## Maximum shift of a host atom and defect formation energy of cadmium interstitials

Calculations with SevenNet-l3i5 in SevenNet 0.13.0 were carried out for 10 cadmium interstitials, and the resulting maximum shift of a host atom and defect formation energy are collected in the table.

```
crystal,crystal structure,defect,max. shift of a host atom (Å),defect formation energy (eV)
Al2CdS4,spinel,"Cd interstitial, cell of 29 atoms",1.722,2.7
MgZn2CdO4,P3m1,"Cd interstitial, cell of 33 atoms",1.059,2.9
Ti2CdPb,I4/mmm,"Cd interstitial, cell of 33 atoms",0.873,3.2
CaCdF4,R-3m,"Cd interstitial, cell of 25 atoms",2.274,3.1
CdSnAs2,R-3m,"Cd interstitial, cell of 29 atoms",0.556,0.5
CdO,zinc blende,"Cd interstitial, cell of 33 atoms",1.437,4.1
HfCdO3,R32,"Cd interstitial, cell of 31 atoms",1.394,2.7
CdAs2,I4_122,"Cd interstitial, cell of 25 atoms",0.559,0.6
Mg2ZnCdO4,Pm,"Cd interstitial, cell of 33 atoms",1.747,3.2
ScInCdO4,R3m,"Cd interstitial, cell of 29 atoms",0.238,3.4
```

The highest defect formation energy in the table is found for the Cd interstitial in CdO (4.1 eV), and the lowest defect formation energy for the Cd interstitial in CdSnAs2 (0.5 eV). No consistent tendency linking maximum shift of a host atom to defect formation energy can be made out from these data.

Neutral defects are assumed throughout, and atoms added or removed are exchanged with the pure elements.